# Young's modulus and Debye temperature in a set of crystals of space group P-43m

UPET was used with PET-OMAD-S for all entries. The table holds Young's modulus and Debye temperature. It covers 13 crystals of space group P-43m.

```
crystal      Young's modulus (GPa)  elastic Debye temperature (K)
Li4Zn4AsP3                     119                          461.1
Cu3SbTe4                        38                          163.1
Mg3Cd5Si4                       68                          276.4
K5Na3S4                         23                          234.2
Zn3CdTe4                        57                          209.0
NbCu3Se4                        55                          232.8
Cd3HgTe4                        34                          144.7
Zn3CdS4                         76                          309.7
Zn3CdSe4                        65                          247.2
Hg4TeSe3                        37                          140.6
Lu3ScAu4Sn4                    105                          223.8
NbV3Fe4Sb4                     120                          306.2
Cu3AgI4                         31                          151.1
```

The top value of the Debye temperature belongs to Li4Zn4AsP3: 461.1 K. The bottom value belongs to Hg4TeSe3: 140.6 K. Compare the Young's modulus with the Debye temperature. Crystals with a higher Young's modulus mostly have a higher Debye temperature too. This is a tendency, not a rule.

An exception is Cu3SbTe4 compared with K5Na3S4. Its Young's modulus is higher: 38 GPa versus 23 GPa. Its Debye temperature is lower: 163.1 K versus 234.2 K. Here the Debye temperature drops steadily: Zn3CdS4 309.7 K, Zn3CdSe4 247.2 K, Zn3CdTe4 209.0 K. The only change is one element, going down its group. Consider the crystals that contain tellurium. There are 4 of them. On average their Debye temperature is 164.3 K, against 271.4 K for the others. The Young's modulus of Li4Zn4AsP3 is 119 GPa. The Young's modulus of NbV3Fe4Sb4 is 120 GPa, nearly the same. The Debye temperature is 461.1 K for Li4Zn4AsP3 and 306.2 K for NbV3Fe4Sb4.